The following table gives density, mean nearest-neighbour distance and band gap for 8 crystals of three elements, as calculated by GPAW 26.7.0 at the PBE+D3(BJ) level.

```
crystal	structure	density (g/cm³)	mean nearest-neighbour distance (Å)	band gap (eV)
Hf2TeSe3	P3m1	7.901	2.70	0.0
Nb2TeSe3	P-3m1	7.094	2.62	0.0
ZrHfS4	P-6m2	5.129	2.57	0.0
ScNbSe4	P2/m	5.671	2.59	0.0
Zn3In2O6	P3m1	6.077	2.01	0.6
W2SeS3	Pmm2	8.340	2.43	0.8
Al4GaAs5	Imm2	4.006	2.46	1.4
TaInCl8	P2	3.491	2.34	2.6
```

A larger mean nearest-neighbour distance mostly goes with a smaller band gap. The tendency does not hold for Al4GaAs5 compared with Zn3In2O6. Although Al4GaAs5 has the larger mean nearest-neighbour distance (2.46 Å, against 2.01 Å for Zn3In2O6), its band gap of 1.4 eV is larger than the 0.6 eV of Zn3In2O6.